Table of band gaps for crystals of space group I-42d

We calculated the band gaps of 11 crystals of space group I-42d with LDA, using SIESTA 5.4.2. The results are listed below. These calculations start from structures relaxed with PBEsol. The mean atomic mass was obtained from the formula and is not an output of the runs.

```
crystal  band gap (eV)  mean atomic mass (u)
NaPN2             4.50                 20.49
Zn2SiO4           2.88                 31.83
LiGaS2            2.89                 35.20
ZnGeP2            1.10                 49.99
KInS2             1.87                 54.51
TaSiC2            0.00                 58.26
WSiC2             0.00                 58.99
AlCuSe2           1.13                 62.12
CsInS2            1.88                 77.96
InCuSe2           0.00                 84.08
TlCuSe2           0.00                106.47
```

There is a tendency for the band gap to be smaller when the mean atomic mass is higher. CsInS2 and ZnGeP2 run counter to this tendency. The mean atomic mass of CsInS2 (77.96 u) exceeds that of ZnGeP2 (49.99 u), whereas the band gap of CsInS2 (1.88 eV) is larger than that of ZnGeP2 (1.10 eV). For the 3 entries that contain selenium, the mean band gap comes to 0.38 eV. The other entries average 1.89 eV.